## Density and formation energy across crystals of two elements

The following table covers 8 crystals of two elements and gives their density and formation energy as calculated with LDA in Quantum ESPRESSO.

```
crystal	density (g/cm³)	formation energy (eV/atom)
MgS (NiAs type)	2.757	-1.5713
GaP (R-3m)	4.267	-0.2866
TiO2 (fluorite)	4.983	-3.2131
Cr3Ge (Pm-3n)	8.387	-0.1817
InN (rock salt)	8.789	-0.0401
Ga3Pt (Pm-3n)	11.162	-0.2879
Co4Ru3 (C2/m)	11.399	0.1537
CuHg3 (Cu3Au type)	15.098	0.1837
```

CuHg3 has the highest density in the table, at 15.098 g/cm³, and MgS the lowest, at 2.757 g/cm³. A higher formation energy usually goes with a higher density in this set. Cr3Ge and Ga3Pt go the other way. Cr3Ge has the higher formation energy, -0.1817 eV/atom against -0.2879 eV/atom, and still its density is lower, 8.387 g/cm³ against 11.162 g/cm³. GaP and Ga3Pt have nearly the same formation energy, -0.2866 eV/atom and -0.2879 eV/atom, but clearly different densities, 4.267 g/cm³ and 11.162 g/cm³.